Computed electronic permittivity, density, formation energy and maximum zone-centre phonon frequency without LO shift for crystals of space group Fm-3m

The table lists the electronic permittivity, density, formation energy and maximum zone-centre phonon frequency without LO shift of 13 crystals of space group Fm-3m, calculated with r2SCAN in the unnamed code.

| crystal | electronic relative permittivity | density (g/cm³) | formation energy (eV/atom) | max. phonon at Γ, no LO shift (cm⁻¹) |
|---|---|---|---|---|
| Cs2ZrI6 | 3.93 | 4.49 | −1.64 | 179 |
| Cs2ZrCl6 | 2.80 | 3.26 | −2.33 | 319 |
| PbF3 | 2.68 | 4.82 | −2.28 | 506 |
| Cs2GeF6 | 2.01 | 4.14 | −3.02 | 599 |
| CaZrF6 | 1.90 | 2.62 | −4.11 | 629 |
| CaSnF6 | 1.84 | 3.03 | −3.32 | 630 |
| Ba2TiSiO6 | 5.13 | 6.32 | −3.12 | 713 |
| Ba2ZrSnO6 | 4.27 | 6.67 | −3.06 | 776 |
| Sr2SiGeO6 | 3.91 | 5.96 | −2.72 | 825 |
| Sr2NbAlO6 | 4.24 | 5.50 | −3.30 | 849 |
| Sr2NbGaO6 | 4.38 | 5.86 | −2.98 | 851 |
| Sr2NbInO6 | 4.24 | 5.82 | −2.86 | 859 |
| Sr2HfSiO6 | 3.93 | 6.85 | −3.38 | 863 |

- The density and the electronic permittivity tend to rise together across the table.
- The tendency does not hold for Sr2HfSiO6 and Sr2NbGaO6. Although Sr2HfSiO6 has a higher density, 6.85 g/cm³ against 5.86 g/cm³, its electronic permittivity of 3.93 is lower than the 4.38 of Sr2NbGaO6.
- Along the series Sr2NbAlO6 4.24, Sr2NbGaO6 4.38, Sr2NbInO6 4.24, the steps down the group change the electronic permittivity in both directions.
- Averaged over the 4 crystals that contain fluorine, the electronic permittivity is 2.11. The remaining crystals average 4.09.
- Ba2TiSiO6 has the highest electronic permittivity in the set, 5.13, while CaSnF6 has the lowest electronic permittivity, 1.84.